**Results for point defects in crystals that contain scandium: distance to the site's neighbours and change in volume per atom**

My calculations with PBE in Quantum ESPRESSO 7.5 gave the distance to the site's neighbours and change in volume per atom of the 15 point defects in crystals that contain scandium shown in the table.

| crystal | crystal structure | defect | mean distance to neighbours (Å) | change in volume (%) |
|---|---|---|---|---|
| ScAl3N4 | Pm-3m | 25% O | 2.141 | 4.5 |
| YSc4N5 | C2/m | S-doped, cell of 30 atoms | 2.466 | 3.0 |
| ScGaIn2O6 | R3 | Sn-doped, cell of 40 atoms | 2.124 | 2.5 |
| Sc5AlN6 | C2/m | 16.7% C | 2.261 | 2.1 |
| Sc2GaInN4 | I4/mmm | Ti-doped, cell of 32 atoms | 2.149 | 1.0 |
| ScAl3O6 | R3 | Zr-doped, cell of 40 atoms | 2.167 | 1.0 |
| Sc2InN3 | C2/m | 8.33% C | 2.298 | 0.9 |
| Y2ScInN4 | Pmmm | C-doped, cell of 32 atoms | 2.397 | 0.7 |
| Sc5Al2N7 | R-3m | 4.76% O | 2.248 | −0.1 |
| Sc3InN4 | P4/mmm | O-doped, cell of 32 atoms | 2.307 | −0.3 |
| ScCo3B2 | P6/mmm | 16.7% C | 1.962 | −0.8 |
| Sc3In2N5 | C2/m | 16.7% Ti | 2.192 | −1.3 |
| ScF3 | ReO3 type | Mn-doped, cell of 32 atoms | 1.969 | −1.6 |
| ScTe | NiAs type | 25% S, +1% biaxial strain in the (0001) plane | 2.780 | −4.0 |
| YScN2 | C2/m | 25% Ti | 2.233 | −5.5 |

Comparing the distance to the site's neighbours with the change in volume per atom, I did not see a consistent pattern in these crystals. Although the distance to the site's neighbours of Sc5Al2N7 with 4.76% O (2.248 Å) hardly differs from that of YScN2 with 25% Ti (2.233 Å), the change in volume per atom is −0.1 % in one case and −5.5 % in the other. At the top of the range for distance to the site's neighbours is ScTe with 25% S with 2.780 Å, and at the bottom is ScCo3B2 with 16.7% C with 1.962 Å.